### Crystals that contain aluminium, calculated minimum direct gaps

For 15 crystals that contain aluminium, minimum direct gaps were calculated with LDA using CP2K and are tabulated below. The crystal structures had been relaxed with rev-vdW-DF2 before these calculations. Mean atomic masses follow from the formulas, not from the calculations.

```
crystal            mean atomic mass (u)  minimum direct gap (eV)
AlBN2 (C2/m)                         16                      3.1
AlBN2 (Amm2)                         16                      3.1
AlBN2 (Pmm2)                         16                      2.9
AlBN2 (Pmma)                         16                      2.8
AlBN2 (Cmm2)                         16                      2.5
AlGaBN3 (Cmcm)                       25                      2.3
AlBN2 (Cm)                           16                      2.3
AlB2N3 (P6_3/mmc)                    15                      2.2
YAlBN3 (Cmcm)                        28                      1.5
AlInBN3 (Cmcm)                       32                      1.2
ScAl2BN4 (P3m1)                      21                      1.0
Al3B5As8 (Pmm2)                      46                      0.9
AlBP2 (Pmm2)                         25                      0.8
AlB2P3 (Cmcm)                        24                      0.7
AlIn2N3 (Cmcm)                       50                      0.5
```

As the mean atomic mass rises, the minimum direct gap mostly falls. The trend does not hold for AlInBN3 and AlB2P3. AlInBN3 has the higher mean atomic mass, 32 u against 24 u, but its minimum direct gap is larger, 1.2 eV against 0.7 eV.